Computed band gap and volume per atom for crystals that contain bismuth

Using VASP 6.6.1 with optB86b-vdW, the band gap and volume per atom were calculated for 12 crystals that contain bismuth, and the results are collected below. The mean atomic mass is not a calculated result but follows directly from the chemical formula.

| crystal | structure | band gap (eV) | mean atomic mass (u) | volume per atom (Å³) |
|---|---|---|---|---|
| ScBiO3 | R3c | 3.1 | 60.39 | 13.6 |
| Cd2Bi2BrClO4 | Pm | 2.8 | 82.21 | 19.7 |
| GeBi2Te4 | R-3m | 0.5 | 143.00 | 32.4 |
| Bi4Te3Se3 | C2 | 0.4 | 145.56 | 31.5 |
| InBiTeSe2 | R3m | 0.4 | 121.87 | 29.3 |
| B3BiAs2 | P3m1 | 0.3 | 65.21 | 16.1 |
| SnBiSbTe4 | R3m | 0.2 | 137.12 | 33.2 |
| Bi2Te3 | R3m | 0.2 | 160.15 | 35.1 |
| Bi4Te4SeS | P2/m | 0.2 | 145.74 | 32.1 |
| ScBi2S4I | P4/mmm | 0.0 | 89.76 | 33.2 |
| Mg3Bi2 | P-3m1 | 0.0 | 98.17 | 28.1 |
| ScTiBi2O6 | R3 | 0.0 | 60.68 | 12.8 |

The table shows a tendency for mean atomic mass and volume per atom to increase together: where the mean atomic mass is higher, the volume per atom is mostly larger. Bi4Te3Se3 and ScBi2S4I run against this tendency. The mean atomic mass of Bi4Te3Se3 is higher (145.56 u against 89.76 u), yet its volume per atom is smaller (31.5 Å³ against 33.2 Å³).